Below are 9 point defects in crystals that contain yttrium with their distance to the site's neighbours and change in volume per atom. All values were calculated with PBE in CP2K 2026.2.

| crystal | crystal structure | defect | mean distance to neighbours (Å) | change in volume (%) |
|---|---|---|---|---|
| YAl3 | Cu3Au type | Pb-doped, cell of 32 atoms | 3.13 | 2.02 |
| YPtSb | half-Heusler | Ag-doped, cell of 48 atoms | 2.92 | 0.67 |
| Cs3Y3N2 | P-62m | S-doped, cell of 24 atoms | 2.79 | 0.25 |
| Y2BiO2 | I4/mmm | 10% S | 2.51 | 4.08 |
| YBiO4 | I4_1/amd | Pb-doped, cell of 24 atoms | 2.42 | 0.95 |
| Y2Sc3N5 | Immm | 10% C | 2.36 | 1.10 |
| LaYRh6B2 | P4/mmm | 16.7% Ir | 2.13 | 0.11 |
| YF3 | ReO3 type | Mn-doped, cell of 32 atoms | 2.02 | -3.52 |
| Ba2YCu3O6 | P4/mmm | 16.7% C | 1.90 | 3.27 |

The change in volume per atom ranges from -3.52 % for Mn-doped YF3 up to 4.08 % for Y2BiO2 with 10% S. There is no obvious link between the change in volume per atom and the distance to the site's neighbours here. If you take the 3 crystals that contain oxygen, their mean change in volume per atom comes to 2.77 %, against 0.11 % for the remainder.